This table summarizes work function and density of states near the Fermi level of 9 films with (111) faces, as computed at the RPBE level with SIESTA. The structures used here come from relaxations with PBEsol.

| crystal | crystal structure | film | work function (eV) | DOS within 0.2 eV of the Fermi level (states/eV per atom) |
|---|---|---|---|---|
| Ru3Sb(111) | Cu3Au type | 6.8 Å | 4.097 | 1.60 |
| Ni3Si(111) | Cu3Au type | 4.0 Å | 4.662 | 1.13 |
| GaNi6Ge(111) | – | 8 Å, Ge at the surface | 4.338 | 1.00 |
| GaNi6Si(111) | – | 8 Å, Si at the surface | 4.432 | 1.00 |
| AlGaNi6(111) | – | 8 Å, Al at the surface | 4.463 | 0.96 |
| GaNi3(111) | – | 8 Å, Ga at the surface | 4.412 | 0.95 |
| TiZn3(111) | Cu3Au type | 17.8 Å | 3.013 | 0.76 |
| CoSi2(111) | fluorite | 9.2 Å | 4.999 | 0.70 |
| NiSi2(111) | fluorite | 15.6 Å | 4.415 | 0.31 |

We see no systematic dependence of work function on density of states near the Fermi level here. Among the 4 crystals that contain silicon, the mean work function is 4.627 eV. For all others it is 4.065 eV.